This table covers 16 crystals of space group C2/c. It gives their minimum direct gaps, calculated with HSE06@PBE. The program was GPAW. The atomic positions and cells were relaxed with r2SCAN before this step. The mass column needs no calculation. The formula fixes it.

| crystal | mean atomic mass (u) | minimum direct gap (eV) |
|---|---|---|
| K2Bi4S7 | 87.6 | 2.23 |
| K2CO3 | 23.0 | 5.87 |
| Cd2P3I | 74.1 | 2.24 |
| Cd2As3I | 96.1 | 1.73 |
| CsGaS2 | 66.7 | 4.26 |
| NaZnBO3 | 24.5 | 4.93 |
| KSbS2 | 56.2 | 2.32 |
| K2Sb4S7 | 60.7 | 2.41 |
| K2As4S7 | 46.3 | 2.71 |
| Ge2SnO6 | 40.0 | 4.30 |
| NaSbS2 | 52.2 | 1.44 |
| MgSiO3 | 20.1 | 6.76 |
| YTaO4 | 55.6 | 6.15 |
| K2P4S7 | 32.8 | 2.51 |
| NaSbO2 | 44.2 | 2.33 |
| SiGe2 | 57.8 | 1.18 |

There is a negative tendency. Where the minimum direct gap is larger, the mean atomic mass is mostly lower. An exception: CsGaS2 has a larger minimum direct gap than NaSbS2 (4.26 eV against 1.44 eV). Its mean atomic mass is higher all the same (66.7 u against 52.2 u).

YTaO4 is also an exception. Its minimum direct gap is larger than that of K2P4S7, 6.15 eV against 2.51 eV. Yet its mean atomic mass is higher: 55.6 u against 32.8 u. Split the table. The 6 crystals that contain oxygen average 5.06 eV in minimum direct gap. The others average 2.30 eV. Series: K2P4S7 2.51 eV, K2As4S7 2.71 eV, K2Sb4S7 2.41 eV, K2Bi4S7 2.23 eV. One element is replaced by the next one down its group. The minimum direct gap shows no steady trend.